The numbers in this table are calculated, not measured: change in volume per atom, density of states near the Fermi level and maximum atomic spin moment for 8 point defects in crystals that contain cobalt, from PBEsol runs in the unnamed code.

```
crystal    crystal structure                      defect  change in volume (%)  DOS within 0.4 eV of the Fermi level (states/eV per atom)  max. spin moment of an atom (μB)
Co3Ir2                 P-6m2                      25% Ni                -2.843                                                      1.213                              1.72
In4Co7Au                P2/m  Zn-doped, cell of 24 atoms                -1.713                                                      1.201                              1.91
CoPt                  P4/mmm  Ru-doped, cell of 32 atoms                 0.593                                                      1.188                              1.95
FeCo5                  P-6m2                       5% Ni                -0.017                                                      1.154                              2.17
Co                       fcc  Be-doped, cell of 27 atoms                -0.982                                                      1.123                              1.62
CoNiB                   Ima2  Fe-doped, cell of 24 atoms                 0.506                                                      0.993                              1.93
Fe7Co4Ni3             P4/mmm                    14.3% Cu                -0.076                                                      0.919                              2.76
MnCo2Si              Heusler  As-doped, cell of 32 atoms                 0.897                                                      0.394                              2.99
```

As-doped MnCo2Si comes out with the largest change in volume per atom, 0.897 %. The smallest change in volume per atom belongs to Co3Ir2 with 25% Ni, at -2.843 %. Roughly speaking, change in volume per atom follows maximum atomic spin moment: a larger maximum atomic spin moment mostly goes with a larger change in volume per atom.

Not every pair follows it. For Fe7Co4Ni3 with 14.3% Cu the maximum atomic spin moment is 2.76 μB and for Ru-doped CoPt it is 1.95 μB, but the change in volume per atom of Fe7Co4Ni3 with 14.3% Cu (-0.076 %) is smaller than that of Ru-doped CoPt (0.593 %). With maximum atomic spin moment values of 1.91 μB and 1.93 μB, Zn-doped In4Co7Au and Fe-doped CoNiB are almost level, yet their changes in volume per atom differ clearly (-1.713 % against 0.506 %).